Mean nearest-neighbour distance and interlayer binding energy across sheets that contain sulfur

The following table covers 7 sheets that contain sulfur and gives their mean nearest-neighbour distance and interlayer binding energy as calculated with PET-OMAD-S+D3(BJ) in UPET 0.3.1.

| crystal | form | mean nearest-neighbour distance (Å) | binding energy of the two layers (J/m²) |
|---|---|---|---|
| ZrSeS | turned 180°, S over S | 2.5741 | 0.64 |
| In2SeS | turned 180°, S over Se | 2.5669 | 0.31 |
| SnS2 | turned 180°, S over Sn | 2.5587 | 0.46 |
| MoSeS | parallel, Se over S | 2.4228 | 0.60 |
| GaInS2 | turned 180°, S over a hollow | 2.4179 | 0.45 |
| MoS2 | parallel, S over a hollow | 2.3800 | 0.86 |
| Al2SeS | parallel, Se over a hollow | 2.3692 | 0.42 |

The mean nearest-neighbour distance gives no useful indication of the interlayer binding energy here. The mean nearest-neighbour distance ranges from 2.3692 Å for Al2SeS up to 2.5741 Å for ZrSeS.